This table contains calculated values of the elastic constant C11, transverse speed of sound and elastic constant C12 for 8 crystals of space group P6/mmm. The calculations were made with PET-MAD-S 1.6 in UPET.

\begin{tabular}{lrrr}
\hline
crystal & C11 (GPa) & transverse speed of sound (km/s) & C12 (GPa) \\
\hline
Li2Ag & 46.0 & 1.870 & 22.2 \\
BaBi2 & 58.1 & 1.106 & 44.2 \\
BaSb2 & 69.0 & 1.435 & 52.3 \\
LiGa2 & 132.7 & 2.363 & 37.7 \\
Ti4Al3 & 218.7 & 4.574 & 45.3 \\
ThLaRu6B4 & 372.8 & 3.267 & 169.7 \\
Cu3W4 & 387.4 & 2.282 & 187.0 \\
Zr3NbB8 & 437.3 & 5.516 & 14.5 \\
\hline
\end{tabular}

A tendency is seen for the elastic constant C11 to be higher in crystals whose transverse speed of sound is higher. Ti4Al3 does not follow this tendency. Compared with Cu3W4, it has the higher transverse speed of sound (4.574 km/s against 2.282 km/s), but the lower elastic constant C11 (218.7 GPa against 387.4 GPa). The highest transverse speed of sound in the table is found for Zr3NbB8 (5.516 km/s), the lowest for BaBi2 (1.106 km/s).